# Computed lattice parameter a and refractive index at 589 nm for a set of crystals of space group I-42m that contain sulfur

Here we look at 6 crystals of space group I-42m that contain sulfur. Their lattice parameter a and refractive index at 589 nm, as listed below, are results of calculations with PBEsol, performed in VASP 6.6.1.

```
crystal    a (Å)  refractive index at 589 nm
Cu2HgGeS4   5.46                         3.1
GaInCu2S4   5.40                         3.0
ZnCu2GeS4   5.26                         3.0
GaInAu2S4   5.57                         2.9
Mg2GaAgS4   5.68                         2.7
Mg2InAgS4   5.76                         2.6
```

The refractive index at 589 nm ranges from 2.6 for Mg2InAgS4 to 3.1 for Cu2HgGeS4. There is a general tendency for the lattice parameter a to be smaller where the refractive index at 589 nm is higher.

The tendency does not hold for every pair. Compare Cu2HgGeS4 and ZnCu2GeS4: Cu2HgGeS4 has the higher refractive index at 589 nm (3.1 against 3.0), while its lattice parameter a is larger (5.46 Å against 5.26 Å). If we separate the 3 crystals that contain copper from the rest, we find an average refractive index at 589 nm of 3.0 for this group and 2.7 for the remaining crystals.